## Crystals that contain aluminium compared by effective electron masses

The values in the following table, the effective electron masses of 10 crystals that contain aluminium, were obtained from WC calculations in FLEUR. The geometries were taken from an earlier relaxation with r2SCAN, a method different from the one used here. The mean atomic mass in the table is not a result of the calculations but follows directly from the formula.

```
crystal     structure  electron mass (mₑ)  mean atomic mass (u)
LaLuAl2O6       P-3m1               0.380                    46
LaAl2BiO6       P-3m1               0.454                    50
ScAl2Ag3O6       C2/m               0.495                    43
AlP          wurtzite               0.318                    29
LaYAl2O6        P-3m1               0.393                    38
LaAl2BiO6      P4/mmm               0.407                    50
CaAl2C2         P-3m1               0.382                    24
Sc2AlAg3O6       C2/m               0.540                    45
AlIn2N3          Immm               0.134                    50
AlIn3N4          R-3m               0.117                    53
```

Sorting the crystals by effective electron mass leaves their mean atomic mass without any recognisable pattern. The effective electron mass ranges from 0.117 mₑ for AlIn3N4 up to 0.540 mₑ for Sc2AlAg3O6. The comparison of LaLuAl2O6 with CaAl2C2 shows that a similar effective electron mass (0.380 mₑ and 0.382 mₑ) does not imply a similar mean atomic mass (46 u and 24 u). A mean effective electron mass of 0.445 mₑ belongs to the 6 crystals that contain oxygen, and one of 0.238 mₑ to all the others.